**Calculated longitudinal speed of sound, elastic constant C12 and volume per atom of crystals that contain silicon**

We calculate the longitudinal speed of sound, elastic constant C12 and volume per atom of 11 crystals that contain silicon with PET-OMat-S, using UPET, and collect the values in the table below.

| crystal | longitudinal speed of sound (km/s) | C12 (GPa) | volume per atom (Å³) |
|---|---|---|---|
| TiPt6Si2 (P-6) | 4.1 | 200 | 15.195 |
| Co4Mo4SiGe3 (P-43m) | 5.6 | 135 | 14.820 |
| W2Mo2Si7Ge (P4mm) | 7.0 | 130 | 13.835 |
| ZrCo2Si2 (I4/mmm) | 6.9 | 126 | 13.561 |
| ZrSi5N8 (R-3m) | 10.6 | 111 | 9.421 |
| NiSiGe (half-Heusler) | 5.3 | 109 | 14.511 |
| CoNiPtSi6 (I4mm) | 5.7 | 91 | 14.055 |
| Si4SnC5 (P3m1) | 9.5 | 81 | 11.606 |
| Si2Ge3Pb (P3m1) | 4.2 | 28 | 25.319 |
| Si7Sn (P-4m2) | 6.9 | 28 | 22.053 |
| Si2Ge3Sn (I-4m2) | 5.0 | 22 | 24.382 |

A larger volume per atom tends to go with a lower longitudinal speed of sound in this table. The tendency does not hold between Si7Sn and NiSiGe: the volume per atom is 22.053 Å³ for Si7Sn and 14.511 Å³ for NiSiGe, but the longitudinal speed of sound is 6.9 km/s for Si7Sn and 5.3 km/s for NiSiGe, so Si7Sn has the higher longitudinal speed of sound. ZrSi5N8 marks the lower end of the volume per atom values with 9.421 Å³, and Si2Ge3Pb the upper end with 25.319 Å³.